**Maximum atomic spin moment, distance to the site's neighbours, change in volume per atom and density of states near the Fermi level of point defects in crystals that contain aluminium: calculated values**

Below, 7 point defects in crystals that contain aluminium are listed together with their maximum atomic spin moment, distance to the site's neighbours, change in volume per atom and density of states near the Fermi level, which were obtained from PBE calculations in VASP.

| crystal | crystal structure | defect | max. spin moment of an atom (μB) | mean distance to neighbours (Å) | change in volume (%) | DOS within 0.4 eV of the Fermi level (states/eV per atom) |
|---|---|---|---|---|---|---|
| Al2CoNi | P2/m | 12.5% Cu | 0.710 | 2.6318 | 0.45 | 0.7 |
| AlFeCo2 | Heusler | Ni-doped, cell of 32 atoms | 2.744 | 2.4654 | -0.18 | 0.5 |
| AlRh | CsCl type | 12.5% Mo | 1.230 | 2.6534 | 2.66 | 0.6 |
| Al6Co3AgRu2 | P-3m1 | 5.56% Cd | 0.573 | 2.8424 | 1.51 | 0.5 |
| AlFe3 | Fm-3m | Ni-doped, cell of 32 atoms | 2.368 | 2.4800 | -0.12 | 1.0 |
| AlGaAsN | R3m | Fe-doped, cell of 28 atoms | 1.390 | 1.8798 | -4.43 | 0.2 |
| Zn2Al3Ni5 | P4/mmm | 20% Fe | 2.428 | 2.5891 | 1.18 | 0.6 |

For Ni-doped AlFeCo2 a maximum atomic spin moment of 2.744 μB was obtained, the largest in the set, and for Al6Co3AgRu2 with 5.56% Cd one of 0.573 μB, the smallest. Crystals with a larger distance to the site's neighbours tend to have a smaller maximum atomic spin moment. Against the trend, a larger distance to the site's neighbours is found for Zn2Al3Ni5 with 20% Fe than for Fe-doped AlGaAsN (2.5891 Å and 1.8798 Å), whereas the maximum atomic spin moment of Zn2Al3Ni5 with 20% Fe is larger: 2.428 μB, compared with 1.390 μB.